# Computed density, lattice parameter a and formation energy of selected crystals of space group P-42m that contain tin

Listed are 7 crystals of space group P-42m that contain tin with their density, lattice parameter a and formation energy, as calculated by MACE-MPA-0 in MACE. Unlike the other values, the mean atomic mass was not calculated but taken from the formula.

```
crystal      density (g/cm³)  mean atomic mass (u)  a (Å)  formation energy (eV/atom)
CaCdSn6S8                3.6                 70.08  6.417                     -0.4543
Si6SnPb                  4.2                 61.80  5.724                      0.2056
Ba3SrSn4O12              6.7                 58.32  5.875                     -2.3330
BaSr3Sn4O12              6.3                 53.35  5.788                     -2.3568
Si6GeSn                  3.3                 44.98  5.638                      0.0754
Si6SnC                   3.3                 37.40  5.462                      0.2448
Si14GeSn                 2.8                 36.53  5.559                      0.0429
```

The largest lattice parameter a in the table is found for CaCdSn6S8 (6.417 Å), the smallest for Si6SnC (5.462 Å). A higher mean atomic mass mostly goes with a larger lattice parameter a. An exception is seen for Si6SnPb and Ba3SrSn4O12: Si6SnPb has the higher mean atomic mass of the two (61.80 u against 58.32 u), yet its lattice parameter a is smaller (5.724 Å against 5.875 Å).